Point defects in crystals that contain sulfur and their calculated gap between filled and empty levels and defect formation energy

The following table covers 10 point defects in crystals that contain sulfur. Their gap between filled and empty levels and defect formation energy are not measured values but results of PBE+D3(BJ) calculations that I carried out with CP2K.

| crystal | crystal structure | defect | gap between filled and empty levels (eV) | defect formation energy (eV) |
|---|---|---|---|---|
| SnSeS | Imma | Sn interstitial, cell of 25 atoms | 0.000 | 0.01 |
| In4TeSe2S | P3m1 | Se-on-S antisite (site 1 of 2), cell of 48 atoms | 0.153 | 0.18 |
| Ga4TeSe2S | P3m1 | Ga vacancy (site 3 of 4), cell of 31 atoms | 0.000 | 1.21 |
| SbSI | Pnma | S interstitial, cell of 25 atoms | 0.999 | 1.21 |
| GaSBr | Pmmn | Br interstitial, cell of 25 atoms | 0.000 | 2.06 |
| ZnCdP2S6 | C2 | P-on-S antisite (site 2 of 3), cell of 30 atoms | 0.028 | 2.10 |
| Bi4Te3S3 | C2/m | Bi vacancy (site 1 of 2), cell of 29 atoms | 0.025 | 2.46 |
| Ga8Se7S | P3m1 | Se vacancy (site 7 of 7), cell of 47 atoms | 0.334 | 2.79 |
| Ga2In2Se3S | P3m1 | Ga vacancy (next to 1 Ga and 3 Se), cell of 31 atoms | 0.000 | 2.91 |
| InS | C2/m | S-on-In antisite, +1% biaxial strain in the (001) plane, cell of 36 atoms | 0.000 | 3.63 |

I find no clear connection between the gap between filled and empty levels and the defect formation energy of these crystals. Of the crystals in the table, the S-on-In antisite in InS has the highest defect formation energy (3.63 eV) and the Sn interstitial in SnSeS the lowest (0.01 eV).

The defect energies are for neutral defects, with atoms exchanged with the pure elements.